The following table contains calculated shear modulus, minimum direct gap, density and electronic permittivity for 9 crystals that contain aluminium. The calculations used PBE as implemented in VASP. As a rule, PBE slightly overestimates volumes and therefore slightly underestimates densities.

```json
[
  {"crystal": "HfAl2CdO6", "structure": "P-3m1", "shear modulus (GPa)": 63.90, "minimum direct gap (eV)": 1.82, "density (g/cm³)": 6.365, "electronic relative permittivity": 4.3},
  {"crystal": "GaAlN2", "structure": "R-3m", "shear modulus (GPa)": 163.18, "minimum direct gap (eV)": 2.61, "density (g/cm³)": 5.696, "electronic relative permittivity": 6.5},
  {"crystal": "Al3InO6", "structure": "R3", "shear modulus (GPa)": 108.93, "minimum direct gap (eV)": 3.58, "density (g/cm³)": 4.977, "electronic relative permittivity": 3.7},
  {"crystal": "Al3InN4", "structure": "P-43m", "shear modulus (GPa)": 96.61, "minimum direct gap (eV)": 2.41, "density (g/cm³)": 4.416, "electronic relative permittivity": 5.4},
  {"crystal": "YAlO3", "structure": "P3m1", "shear modulus (GPa)": 42.33, "minimum direct gap (eV)": 2.88, "density (g/cm³)": 4.310, "electronic relative permittivity": 3.9},
  {"crystal": "AlN", "structure": "rock salt", "shear modulus (GPa)": 215.17, "minimum direct gap (eV)": 5.40, "density (g/cm³)": 4.041, "electronic relative permittivity": 5.2},
  {"crystal": "SrLi3AlTe4", "structure": "P-43m", "shear modulus (GPa)": 9.51, "minimum direct gap (eV)": 1.43, "density (g/cm³)": 3.738, "electronic relative permittivity": 5.6},
  {"crystal": "AlGa2P3", "structure": "I-4m2", "shear modulus (GPa)": 49.70, "minimum direct gap (eV)": 1.78, "density (g/cm³)": 3.439, "electronic relative permittivity": 9.7},
  {"crystal": "Al2SbP", "structure": "Cm", "shear modulus (GPa)": 36.38, "minimum direct gap (eV)": 0.93, "density (g/cm³)": 3.419, "electronic relative permittivity": 10.4}
]
```

- A larger minimum direct gap tends to accompany a higher shear modulus, though not in every case.
- Although YAlO3 has a larger minimum direct gap than HfAl2CdO6 (2.88 eV and 1.82 eV), its shear modulus of 42.33 GPa is lower than the 63.90 GPa of HfAl2CdO6.
- Averaged over the 3 crystals that contain nitrogen, the shear modulus is 158.32 GPa. Over the other crystals it is 51.79 GPa.